### Crystals of space group R-3m compared by elastic constant C44 and Debye temperature

The table below lists the elastic constant C44 and Debye temperature of 18 crystals of space group R-3m, all calculated with EAM in LAMMPS.

```
crystal,C44 (GPa),elastic Debye temperature (K)
ZrTa,21.80,185.27
Fe5Cu3,30.50,295.81
FeCu,31.12,299.66
NiAg,33.45,271.23
Zr2FeAu3,35.45,231.91
Ni3Au,39.16,262.35
Fe4Ni3,41.89,350.50
Co3Ag2,44.36,317.64
Zr2FePd3,50.80,333.98
FeNi2Pt2,53.13,274.70
Zr2FeCu3,53.21,384.52
Co4AgPd3,53.98,341.92
Co2Ni2Pd,58.08,378.71
Co2Ni2Cu,60.54,422.33
Zr2FeNi3,61.17,410.21
Ni6Pt,64.12,372.70
Fe2Ni5,76.42,443.10
AgW3,99.81,340.02
```

The Debye temperature and the elastic constant C44 tend to rise together: a higher Debye temperature mostly goes with a higher elastic constant C44. One case running against this is Zr2FeCu3, whose Debye temperature (384.52 K) exceeds that of AgW3 (340.02 K) while its elastic constant C44 (53.21 GPa) is lower than that of AgW3 (99.81 GPa). The crystals Co4AgPd3 and AgW3 have nearly the same Debye temperature (341.92 K and 340.02 K) but clearly different elastic constants C44 (53.98 GPa and 99.81 GPa). The highest Debye temperature in the table belongs to Fe2Ni5, at 443.10 K, and the lowest to ZrTa, at 185.27 K.